# Computed volume per atom and density for a set of crystals of space group Pm-3m

For 14 crystals of space group Pm-3m, the volume per atom and density were calculated with PBE, using VASP 6.6.1. The results are gathered in the table below. The column with the mean atomic mass is not calculated. Its values follow from the formula of each crystal.

| crystal | volume per atom (Å³) | mean atomic mass (u) | density (g/cm³) |
|---|---|---|---|
| Pb3Bi2 | 44.38 | 208 | 7.8 |
| Tl3Te2 | 44.13 | 174 | 6.5 |
| In2Sb3 | 36.30 | 119 | 5.4 |
| GeSn3Se | 33.91 | 102 | 5.0 |
| HfAu3Sb | 27.75 | 178 | 10.7 |
| Na3HSe | 18.84 | 30 | 2.6 |
| Al4Co | 18.29 | 33 | 3.0 |
| GaOs4 | 17.20 | 166 | 16.0 |
| AlCu6 | 15.60 | 58 | 6.2 |
| Al3BP4 | 15.09 | 27 | 3.0 |
| Ga4O3 | 13.99 | 47 | 5.5 |
| Al2C3 | 11.93 | 18 | 2.5 |
| VAl3N4 | 8.58 | 23 | 4.5 |
| NaH8 | 7.07 | 3 | 0.8 |

Among the crystals in the table, Pb3Bi2 has the largest volume per atom (44.38 Å³), and NaH8 has the smallest volume per atom (7.07 Å³). Crystals with a higher mean atomic mass tend to have a larger volume per atom as well. AlCu6 and Na3HSe are one example that goes against this tendency. AlCu6 has the higher mean atomic mass (58 u against 30 u), but its volume per atom is smaller: 15.60 Å³ against 18.84 Å³. The tendency does not hold for HfAu3Sb and In2Sb3 either. Of the two, HfAu3Sb has the higher mean atomic mass, 178 u against 119 u for In2Sb3, while its volume per atom, 27.75 Å³, is smaller than the 36.30 Å³ found for In2Sb3.

Measured volumes are usually slightly smaller than those from PBE, and measured densities correspondingly slightly higher.